This data set lists the Poisson's ratio and lattice parameter a of 9 crystals of space group P3m1, all calculated with PBE in VASP 6.6.1.

```
crystal	Poisson's ratio	a (Å)
InBPN	0.2534	3.3752
Al2BSb2As	0.2464	4.0540
AlGa2SbP2	0.2615	4.0653
GaIn2As3	0.2728	4.2779
In2AsP	0.2815	4.2847
Cd2SeS	0.3553	4.2907
GaAlSb2	0.2555	4.3886
CdHg2Se3	0.3541	4.4214
CdHg2Te3	0.3344	4.7026
```

- As a rule, though not without exceptions, the crystals whose lattice parameter a is larger are also those whose Poisson's ratio is higher.
- One departure from this trend is GaAlSb2: its lattice parameter a of 4.3886 Å is larger than that of GaIn2As3 (4.2779 Å), yet its Poisson's ratio, 0.2555, is lower than the 0.2728 of GaIn2As3.
- The same kind of departure appears when CdHg2Te3 is compared with Cd2SeS. The lattice parameter a of CdHg2Te3 is larger, at 4.7026 Å versus 4.2907 Å, while its Poisson's ratio is lower, at 0.3344 versus 0.3553.
- Splitting the table into the 3 crystals that contain cadmium and all others gives mean Poisson's ratios of 0.3479 and 0.2619, respectively.